Computed minimum direct gaps of crystals of two elements

Using VASP 6.6.1 and HSE06, we determined the minimum direct gaps of 9 crystals of two elements. The table summarizes these results. The crystal structures had been relaxed with r2SCAN before these calculations. The mean atomic mass in the table was obtained directly from the formula and not from the calculations.

| crystal | structure | mean atomic mass (u) | minimum direct gap (eV) |
|---|---|---|---|
| MgO | P4_2/mnm | 20 | 5.2 |
| MgS | rock salt | 28 | 4.9 |
| CaS | rock salt | 36 | 4.3 |
| BP | wurtzite | 21 | 3.6 |
| ZnS | P3m1 | 49 | 3.4 |
| ZnO | P4_2/mnm | 41 | 2.5 |
| ScN | rock salt | 29 | 2.0 |
| CdSe | wurtzite | 96 | 1.6 |
| SiSn | P-6m2 | 73 | 0.7 |

The calculations placed MgO at the top of the range in minimum direct gap, with 5.2 eV, and SiSn at the bottom, with 0.7 eV. The data showed a general tendency for the minimum direct gap to be smaller where the mean atomic mass was higher. The comparison of ZnS with ScN ran counter to this: a mean atomic mass of 49 u against 29 u came with a minimum direct gap of 3.4 eV against 2.0 eV, so the minimum direct gap of ZnS was larger. The 3 crystals that contain sulfur had a mean minimum direct gap of 4.2 eV, compared with 2.6 eV for the others.